For 8 point defects in crystals that contain oxygen, change in volume per atom and distance to the site's neighbours were calculated with PET-OMat-S using UPET. The results are given below.

| crystal | crystal structure | defect | change in volume (%) | mean distance to neighbours (Å) |
|---|---|---|---|---|
| SrFeO2 | P4/mmm | 25% P | 28.0 | 2.44 |
| TiO | NiAs type | Nb-doped, cell of 36 atoms | 0.9 | 2.23 |
| Ba2CuSeO2 | P4/mmm | Cl-doped, cell of 24 atoms | 5.1 | 2.23 |
| HfTi3O8 | Immm | Bi-doped, cell of 36 atoms | 3.8 | 2.23 |
| Zn2CdO3 | P3m1 | Li-doped, cell of 36 atoms | -0.1 | 2.07 |
| AlGaIn2O6 | Cm | Sn-doped, cell of 30 atoms | 0.2 | 2.03 |
| GeSnO4 | Cmmm | 12.5% Ta | 1.3 | 2.00 |
| ZnI2O6 | P2_1 | 25% Si | -1.5 | 1.63 |

Crystals with a larger distance to the site's neighbours tend to have a larger change in volume per atom as well. Compared with GeSnO4 with 12.5% Ta, Li-doped Zn2CdO3 has a larger distance to the site's neighbours (2.07 Å against 2.00 Å) but a smaller change in volume per atom (-0.1 % against 1.3 %), contrary to the tendency. The largest distance to the site's neighbours in the table belongs to SrFeO2 with 25% P (2.44 Å), the smallest to ZnI2O6 with 25% Si (1.63 Å).